**Crystals that contain carbon and their calculated volume per atom and elastic constant C11**

The table below lists the volume per atom and elastic constant C11 of 11 crystals that contain carbon, all of which were calculated with PET-MAD-S 1.6 in UPET.

```
crystal	structure	volume per atom (Å³)	C11 (GPa)
GePb2C	P3m1	25.3	82.95
Si3Sn4C	P3m1	24.7	26.65
Tl4C3	R-3m	19.5	142.16
TaSbC2	P3m1	17.0	214.38
HfMoC	P3m1	13.9	380.64
TiSiC2	P-4m2	11.7	359.49
Nb5MoB3C3	P3m1	11.6	442.91
Nb4C3N	Pm-3m	11.3	528.26
HfNbW4C6	P3m1	10.8	463.93
WC	rock salt	10.3	726.10
LuB2C2	P4/mbm	9.8	433.17
```

The elastic constant C11 of WC, 726.10 GPa, is the highest in the set, whereas that of Si3Sn4C, 26.65 GPa, is the lowest. A general tendency emerges from the data, in that a lower elastic constant C11 is usually found in crystals with a larger volume per atom. An exception to the trend appears when Nb4C3N is compared with LuB2C2. The volume per atom of Nb4C3N, 11.3 Å³, is larger than that of LuB2C2, 9.8 Å³, and still its elastic constant C11 is higher, 528.26 GPa against 433.17 GPa. Splitting the table into the 3 crystals that contain niobium and the rest, we obtain mean elastic constant C11 values of 478.37 GPa and 295.69 GPa, respectively.